## Sheets that contain antimony and their calculated ionisation energy, electron affinity and minimum direct gap

Calculations with r2SCAN in VASP have given us the ionisation energy, electron affinity and minimum direct gap of 6 sheets that contain antimony, which are set out in the table below. The geometries entering these calculations come from an earlier relaxation with r2SCAN+rVV10.

| crystal | form | ionisation energy (eV) | electron affinity (eV) | minimum direct gap (eV) |
|---|---|---|---|---|
| Sb4Te3Se3 | 2 layers | 5.04 | 4.69 | 0.4 |
| Ge2Sb2Se5 | single layer | 5.28 | 4.54 | 0.8 |
| SnBiSbTe4 | 2 layers | 4.89 | 4.26 | 0.6 |
| PbSb2Te4 | 2 layers | 4.89 | 4.25 | 0.6 |
| GeSnSb4Te8 | 2 layers | 4.70 | 4.21 | 0.6 |
| SnSb2Te4 | 2 layers | 4.75 | 4.19 | 0.6 |

The table suggests that a larger electron affinity goes, more often than not, with a higher ionisation energy. This tendency does not hold everywhere. Sb4Te3Se3 has a larger electron affinity than Ge2Sb2Se5 (4.69 eV against 4.54 eV), yet its ionisation energy of 5.04 eV is lower than the 5.28 eV of Ge2Sb2Se5. The highest ionisation energy in the table belongs to Ge2Sb2Se5 (5.28 eV), and the lowest to GeSnSb4Te8 (4.70 eV). If we group together the 3 crystals that contain tin, their mean ionisation energy comes to 4.78 eV, while the other crystals average 5.07 eV.